Computed values of Fermi velocity and mean nearest-neighbour distance: crystals of space group Fd-3m

For each of 13 crystals of space group Fd-3m, the table gives Fermi velocity and mean nearest-neighbour distance. The values come from calculations with LDA, carried out in SIESTA.

\begin{tabular}{lrr}
\hline
crystal & mean Fermi velocity (×10⁵ m/s) & mean nearest-neighbour distance (Å) \\
\hline
AlCd & 12.9 & 2.91 \\
LiCd & 10.6 & 2.80 \\
LiZn & 10.6 & 2.56 \\
AlAg & 9.0 & 2.76 \\
AlCu & 8.3 & 2.56 \\
AlAu & 8.2 & 2.78 \\
NbW & 8.2 & 2.76 \\
NaAu & 8.0 & 2.89 \\
NaIn & 7.6 & 3.11 \\
TaW & 7.3 & 2.76 \\
LiIn & 6.1 & 2.90 \\
VW & 5.5 & 2.64 \\
NaPd & 4.8 & 2.78 \\
\hline
\end{tabular}

The Fermi velocity is highest for AlCd (12.9 ×10⁵ m/s) and lowest for NaPd (4.8 ×10⁵ m/s). Sorting the entries by Fermi velocity does not bring the mean nearest-neighbour distance into any clear order. Among the 4 crystals that contain aluminium, the Fermi velocity averages 9.6 ×10⁵ m/s. The other crystals average 7.6 ×10⁵ m/s. Down the group, the Fermi velocity neither rises nor falls throughout: AlCu 8.3 ×10⁵ m/s, AlAg 9.0 ×10⁵ m/s, AlAu 8.2 ×10⁵ m/s.